For 13 crystals that contain lanthanum, the table gives the formation energy and volume per atom obtained from SevenNet-0 calculations in SevenNet. Unlike the other columns, the mean atomic mass comes from the formula rather than from the calculations.

| crystal | structure | mean atomic mass (u) | formation energy (eV/atom) | volume per atom (Å³) |
|---|---|---|---|---|
| La3ScO6 | P3m1 | 55.77 | −3.39 | 15.3 |
| LaLuAl2O6 | R32 | 46.38 | −3.32 | 10.6 |
| LaTaO4 | C2/c | 63.98 | −3.30 | 14.1 |
| NaLaHf2O6 | P4/mmm | 61.49 | −3.29 | 13.9 |
| LaNbO4 | P2_1/c | 49.30 | −3.02 | 14.6 |
| LaTiNO2 | Pmma | 46.56 | −2.72 | 12.5 |
| LaYH6O6 | P-6 | 23.56 | −1.98 | 9.7 |
| La2GaAg3O6 | C2/m | 63.93 | −1.82 | 17.1 |
| LaGaSe3 | R3c | 89.11 | −1.19 | 31.4 |
| LaCoSi | P4/nmm | 75.31 | −0.71 | 20.1 |
| LaCuSn | P6_3/mmc | 107.06 | −0.61 | 25.3 |
| LaZnNiSi | Cmmm | 72.77 | −0.60 | 19.2 |
| Sr3LaSi8 | R32 | 52.20 | −0.42 | 23.2 |

Crystals with a larger volume per atom mostly have a higher formation energy as well. The tendency does not hold for La3ScO6 and LaYH6O6. Of the two, La3ScO6 has the larger volume per atom (15.3 Å³ against 9.7 Å³), while its formation energy is lower: −3.39 eV/atom against −1.98 eV/atom. Among these crystals, Sr3LaSi8 has the highest formation energy, at −0.42 eV/atom, while La3ScO6 has the lowest, at −3.39 eV/atom.